### Calculated band gaps of crystals of three elements

Calculations with G0W0@PBE in VASP gave the band gaps shown here. The set covers 9 crystals of three elements. Before these calculations, the geometries were relaxed with PBEsol. Mean atomic mass comes from the formula, not from the calculations.

| crystal | band gap (eV) | mean atomic mass (u) |
|---|---|---|
| AlPO4 (I-4) | 8.959 | 20.3 |
| Al2CS (P3m1) | 2.524 | 24.5 |
| InB2N3 (P3m1) | 1.275 | 29.7 |
| MgZnO2 (Pmm2) | 3.949 | 30.4 |
| YGa3N4 (P3m1) | 2.449 | 44.3 |
| YCuO2 (R-3m) | 3.733 | 46.1 |
| Ga4AsP3 (Amm2) | 1.928 | 55.8 |
| TiPdSn (half-Heusler) | 0.590 | 91.0 |
| LaPtSb (half-Heusler) | 0.785 | 151.9 |

Of all entries, AlPO4 shows the largest band gap, 8.959 eV. At the other end is TiPdSn, with 0.590 eV. In most cases, where the mean atomic mass is higher, the band gap is smaller. YCuO2 goes against this. Its mean atomic mass is higher than that of InB2N3 (46.1 u against 29.7 u). Yet its band gap is larger (3.733 eV against 1.275 eV). Split the table by whether the crystals contain oxygen. The 3 that do have a mean band gap of 5.547 eV. The others have 1.592 eV.